Computed maximum zone-centre phonon frequency without LO shift, Young's modulus and lattice parameter a of crystals with the rock-salt structure

For 9 crystals with the rock-salt structure, the table reports maximum zone-centre phonon frequency without LO shift, Young's modulus and lattice parameter a. All entries come from MACE-MPA-0 calculations run in MACE.

| crystal | max. phonon at Γ, no LO shift (cm⁻¹) | Young's modulus (GPa) | a (Å) |
|---|---|---|---|
| PbSe | 41.0 | 56.55 | 6.23 |
| TiGe | 254.6 | 121.79 | 5.14 |
| PbS | 23.9 | 64.80 | 6.02 |
| PbTe | 33.5 | 51.97 | 6.57 |
| GaN | 137.1 | 286.89 | 4.26 |
| TaSi | 301.4 | 237.47 | 5.07 |
| VN | 233.6 | 254.53 | 4.07 |
| TaC | 448.3 | 541.22 | 4.47 |
| CdSe | 76.4 | 68.32 | 5.74 |

Crystals with a higher Young's modulus mostly have a higher maximum zone-centre phonon frequency without LO shift as well, though not without exceptions. Consider GaN and TiGe. Although the Young's modulus of GaN is higher (286.89 GPa against 121.79 GPa), its maximum zone-centre phonon frequency without LO shift is lower: 137.1 cm⁻¹ against 254.6 cm⁻¹.